### Computed surface energy, density of states near the Fermi level and mean nearest-neighbour distance across films with (110) faces that contain iridium

The surface energy, density of states near the Fermi level and mean nearest-neighbour distance of 8 films with (110) faces that contain iridium were computed in VASP 6.6.1 at the PBE level and are listed here.

```
crystal         crystal structure    film  surface energy (J/m²)  DOS within 0.2 eV of the Fermi level (states/eV per atom)  mean nearest-neighbour distance (Å)
HfIrSi2(110)               Pmn2_1   9.9 Å                   1.32                                                        0.4                                2.490
NiIrSi2(110)               Pmc2_1   8.7 Å                   1.56                                                        0.4                                2.319
Al3NiRhIr(110)               P4mm   4.2 Å                   1.84                                                        0.6                                2.522
Co2NiIr(110)                 Pmmm   8.4 Å                   2.01                                                        1.6                                2.493
PdIr(110)                  P4/mmm   5.8 Å                   2.09                                                        1.7                                2.686
RhIr(110)                    Pmmm   8.9 Å                   2.18                                                        1.4                                2.690
NiIr(110)                  P4/mmm  11.3 Å                   2.56                                                        1.6                                2.563
Co3Ir(110)                 Cmc2_1   4.4 Å                   2.64                                                        1.3                                2.445
```

- The largest mean nearest-neighbour distance in the table belongs to RhIr(110), at 2.690 Å, and the smallest to NiIrSi2(110), at 2.319 Å.
- Crystals with a larger mean nearest-neighbour distance mostly have a higher density of states near the Fermi level as well.
- The tendency fails for RhIr(110) and Co2NiIr(110). Although RhIr(110) has the larger mean nearest-neighbour distance, 2.690 Å against 2.493 Å, its density of states near the Fermi level of 1.4 states/eV per atom is lower than the 1.6 states/eV per atom of Co2NiIr(110).
- For HfIrSi2(110), the mean nearest-neighbour distance is 2.490 Å and the density of states near the Fermi level 0.4 states/eV per atom. For Co2NiIr(110), these are 2.493 Å and 1.6 states/eV per atom, close in the first but not in the second.